Point defects in crystals that contain selenium: density of states near the Fermi level and defect formation energy

Each of the 10 point defects in crystals that contain selenium in the table was calculated with r2SCAN+rVV10 using the unnamed code, and the columns give their density of states near the Fermi level and defect formation energy.

| crystal | crystal structure | defect | DOS within 0.4 eV of the Fermi level (states/eV per atom) | defect formation energy (eV) |
|---|---|---|---|---|
| NbW3Se8 | P-6m2 | W vacancy (site 2 of 2), cell of 35 atoms | 0.445 | 5.133 |
| NbWSe4 | P-6m2 | W vacancy, cell of 23 atoms | 0.672 | 4.822 |
| TaWSe2S2 | P3m1 | Ta vacancy, cell of 23 atoms | 0.245 | 4.574 |
| PdSe2 | Pa-3 | Se interstitial, cell of 25 atoms | 0.501 | 3.296 |
| TaMoSe4 | Cm | Se vacancy (site 1 of 4), cell of 35 atoms | 0.408 | 2.978 |
| W2Mo2Te7Se | Pm | W vacancy (next to 2 Se, 4 Te and 2 W), cell of 23 atoms | 0.426 | 2.235 |
| MoSnSe2S2 | P3m1 | Se-on-Sn antisite (next to 6 Se), cell of 36 atoms | 0.174 | 0.846 |
| TaW3Te4Se4 | P3m1 | Te-on-Se antisite (site 1 of 4), cell of 36 atoms | 0.212 | 0.628 |
| TiMoSe2S2 | P3m1 | Mo interstitial, cell of 25 atoms | 0.368 | -0.895 |
| ZrMoSe4 | P-6m2 | O interstitial, cell of 25 atoms | 0.104 | -2.503 |

Of the crystals listed, the W vacancy in NbW3Se8 has the highest defect formation energy, 5.133 eV, and the O interstitial in ZrMoSe4 the lowest, -2.503 eV. The density of states near the Fermi level and the defect formation energy go roughly hand in hand: a higher density of states near the Fermi level usually comes with a higher defect formation energy. An exception is found in the W vacancy in W2Mo2Te7Se and the Ta vacancy in TaWSe2S2, where the crystal with the higher density of states near the Fermi level, the W vacancy in W2Mo2Te7Se (0.426 states/eV per atom against 0.245 states/eV per atom), has the lower defect formation energy, 2.235 eV against 4.574 eV. Averaged over the 5 crystals that contain molybdenum, the defect formation energy is 0.532 eV. For the remaining crystals the mean is 3.691 eV.

All defects are taken to be neutral. Their energies are given for atoms exchanged with the pure elements.